Electron affinity and band gap across a set of films that contain tellurium

This section looks at 8 films that contain tellurium. For each of them, the electron affinity and band gap were calculated with PBE, using SIESTA. Before these calculations, the crystal structures were relaxed with PBEsol, which is another method.

\begin{tabular}{lrrrr}
\hline
crystal & crystal structure & film & electron affinity (eV) & band gap (eV) \\
\hline
AlCuTe2(11-20) & P3m1 & 6.4 Å & 4.8 & 0.2 \\
HfGeTe4(110) & Cmc2\_1 & 7.7 Å & 4.1 & 0.6 \\
K2BiSbTe4(010) & C2/m & 11.2 Å & 3.2 & 0.9 \\
Pb3TeSe2(010) & P2\_1/m & 4.4 Å & 3.2 & 1.5 \\
CdSiTeC(11-20) & P3m1 & 3.9 Å & 3.5 & 1.5 \\
Cd5TeSe2S2(100) & I-4m2 & 4.3 Å & 3.5 & 1.9 \\
Na2Li2TeSe(11-20) & R3m & 7.1 Å & 2.1 & 2.3 \\
Zn5TeSe2S2(11-20) & R3m & 7.9 Å & 3.1 & 2.4 \\
\hline
\end{tabular}

The electron affinity and the band gap tend to move in opposite directions, so a larger electron affinity usually comes with a smaller band gap. Cd5TeSe2S2(100) and K2BiSbTe4(010) go against this tendency. Cd5TeSe2S2(100) has the larger electron affinity of the two (3.5 eV against 3.2 eV), but its band gap (1.9 eV) is larger than that of K2BiSbTe4(010) (0.9 eV). The largest electron affinity is found for AlCuTe2(11-20) and the smallest for Na2Li2TeSe(11-20), with values of 4.8 eV and 2.1 eV. The mean electron affinity is 3.0 eV for the 4 crystals that contain selenium and 3.9 eV for the others.